# A table of crystals that contain mercury and their band gaps

We calculated the band gaps of 8 crystals that contain mercury. The method was HSE06+D3(BJ), and the program was VASP. The results fill the table below. The structures themselves were not relaxed here. That was done before, with r2SCAN+D3(BJ). One column needs no calculation. The mean atomic mass comes straight from the formula.

<table>
<tr><th>crystal</th><th>structure</th><th>mean atomic mass (u)</th><th>band gap (eV)</th></tr>
<tr><td>HgS</td><td>Pnma</td><td>116.33</td><td>2.471</td></tr>
<tr><td>Hg4Se3S</td><td>Cc</td><td>133.92</td><td>1.934</td></tr>
<tr><td>Hg4Se3S</td><td>P-1</td><td>133.92</td><td>1.921</td></tr>
<tr><td>HgF</td><td>I4/mmm</td><td>109.79</td><td>1.908</td></tr>
<tr><td>Hg4Se3S</td><td>Cm</td><td>133.92</td><td>1.861</td></tr>
<tr><td>HgF</td><td>zinc blende</td><td>109.79</td><td>0.000</td></tr>
<tr><td>HgF</td><td>rock salt</td><td>109.79</td><td>0.000</td></tr>
<tr><td>HgF</td><td>wurtzite</td><td>109.79</td><td>0.000</td></tr>
</table>

Crystals with a higher mean atomic mass mostly have a larger band gap as well. The rule is not strict, though. Not every crystal fits. Hg4Se3S (P-1) has a higher mean atomic mass than HgS, 133.92 u against 116.33 u. Yet its band gap is smaller, 1.921 eV against 2.471 eV. Group the crystals by whether they contain sulfur. The 4 that do have a mean band gap of 2.047 eV. The others have 0.477 eV.